The table lists the ionisation energy and surface energy of 10 films with (100) faces, calculated with PBEsol in the unnamed plane-wave code.

\begin{tabular}{lrrrr}
\hline
crystal & crystal structure & film & ionisation energy (eV) & surface energy (J/m²) \\
\hline
MgZn4S5(100) & Imm2 & 5.7 Å & 6.019 & 0.579 \\
InAgSe2(100) & P4/nmm & 7.9 Å & 4.694 & 0.434 \\
CdSn4Se5(100) & I4/m & 14.0 Å & 4.150 & 0.376 \\
SnSiO4(100) & I-4 & 7.9 Å & 8.413 & 0.380 \\
Cu2GeSe2S(100) & Cmc2\_1 & 11.5 Å & 4.760 & 0.225 \\
Ca4Bi2O(100) & I4/mmm & 4.7 Å & 3.297 & 0.731 \\
AlGa4As3P2(100) & I-4m2 & 3.9 Å & 5.411 & 0.629 \\
Zn2GeSnAs4(100) & I-4 & 8.6 Å & 4.909 & 0.837 \\
ZrO2(100) & P4\_2/nmc & 9.0 Å & 5.145 & 1.515 \\
V2CuO6(100) & P-1 & 6.9 Å & 6.700 & 0.335 \\
\hline
\end{tabular}

ZrO2(100) has the highest surface energy in the table, and Cu2GeSe2S(100) has the lowest surface energy. The surface energy and the ionisation energy show no clear relation in this set. Separating the 3 crystals that contain selenium from the rest gives a mean surface energy of 0.345 J/m² for this group and 0.715 J/m² for the remainder. CdSn4Se5(100) and SnSiO4(100) have nearly the same surface energy (0.376 J/m² and 0.380 J/m²) but clearly different values of the ionisation energy (4.150 eV and 8.413 eV).